## Results for crystals that contain zinc, density, static permittivity, refractive index and effective electron mass

Below are the density, static permittivity, refractive index and effective electron mass for 6 crystals that contain zinc, calculated with PBEsol as implemented in the unnamed plane-wave code.

```
crystal,structure,density (g/cm³),static relative permittivity,long-wavelength refractive index,electron mass (mₑ)
MgZnF4,I4_1md,4.1,6.7,1.52,0.49
CdZnS2,P-4m2,4.6,9.6,2.51,0.14
Zn2SeS,P3m1,4.8,9.6,2.58,0.13
MgZn2Te3,Imm2,5.0,10.2,2.78,0.11
MgZn3SiSnO8,R3m,5.6,14.3,2.08,0.26
Ca2ZnO3,P-3m1,4.4,22.6,2.08,0.38
```

Looking at the density, the extremes are MgZn3SiSnO8 at 5.6 g/cm³ and MgZnF4 at 4.1 g/cm³. There is a general tendency for the effective electron mass to be smaller where the density is higher, with some exceptions. One pair that goes against the trend is MgZn3SiSnO8 and Zn2SeS. The density is 5.6 g/cm³ for MgZn3SiSnO8 and 4.8 g/cm³ for Zn2SeS, while the effective electron mass is 0.26 mₑ and 0.13 mₑ, so the effective electron mass of MgZn3SiSnO8 is larger despite its higher density.